## Crystals of space group P3m1 that contain silver and their calculated Fermi velocity and mean nearest-neighbour distance

For 8 crystals of space group P3m1 that contain silver, the Fermi velocity and mean nearest-neighbour distance listed here were obtained from calculations with PBE, carried out in VASP.

```
crystal   mean Fermi velocity (×10⁵ m/s)  mean nearest-neighbour distance (Å)
CdAg2Au                             11.0                                2.932
InAgAuPd                             8.7                                2.815
InCuAg2                             10.4                                2.798
AgPt2Ru                              3.0                                2.725
CuAgIrRu                             4.5                                2.660
Cu2AgRu                              4.1                                2.615
Co2AgIr                              3.3                                2.531
InAgSO                               2.8                                2.338
```

Of the crystals in the table, CdAg2Au has the largest mean nearest-neighbour distance, at 2.932 Å, and InAgSO the smallest, at 2.338 Å. Taken as a whole, the table shows a larger mean nearest-neighbour distance for crystals whose Fermi velocity is higher. Compare Cu2AgRu and AgPt2Ru: the Fermi velocity is higher for Cu2AgRu (4.1 ×10⁵ m/s against 3.0 ×10⁵ m/s), whereas the mean nearest-neighbour distance of Cu2AgRu is smaller (2.615 Å against 2.725 Å). This does not follow the tendency.